## Formation energy, minimum optical phonon frequency and volume per atom for a set of crystals of space group P6_3/mmc

This table gives the formation energy, minimum optical phonon frequency and volume per atom of 10 crystals of space group P6_3/mmc. The figures were calculated, using PBEsol within GPAW 26.7.0.

| crystal | formation energy (eV/atom) | min. optical phonon at Γ (cm⁻¹) | volume per atom (Å³) |
|---|---|---|---|
| Na2CdSn | −0.2118 | 33.5 | 26.584 |
| ScInSe3 | −0.9476 | 31.3 | 26.109 |
| GaInSe3 | −0.3741 | −118.5 | 24.690 |
| CaInAs | −0.4658 | 35.1 | 24.571 |
| CaAuAs | −0.8815 | −40.2 | 21.953 |
| LiAuSe | −0.4863 | −62.8 | 19.593 |
| Li3Sb | −0.6356 | 55.1 | 19.409 |
| Ti3Al | −0.2849 | 144.3 | 16.129 |
| W2GeC | 0.0747 | 54.9 | 13.152 |
| TaC | −0.4388 | 175.8 | 12.905 |

Of the crystals listed, TaC has the highest minimum optical phonon frequency (175.8 cm⁻¹) and GaInSe3 the lowest (−118.5 cm⁻¹). As a general trend, a crystal with a larger volume per atom tends to have a lower minimum optical phonon frequency. The trend does not hold for Na2CdSn and LiAuSe. Although the volume per atom of Na2CdSn is larger (26.584 Å³ against 19.593 Å³), its minimum optical phonon frequency of 33.5 cm⁻¹ is higher than the −62.8 cm⁻¹ of LiAuSe. With volumes per atom of 13.152 Å³ and 12.905 Å³, W2GeC and TaC are close in this respect, yet the minimum optical phonon frequency is 54.9 cm⁻¹ for the one and 175.8 cm⁻¹ for the other. Averaged over the 3 crystals that contain selenium, the minimum optical phonon frequency is −50.0 cm⁻¹. For the remaining crystals it is 65.5 cm⁻¹.

A word on the signs in the table: any negative frequency should be read as imaginary, which tells us the structure is unstable in this form.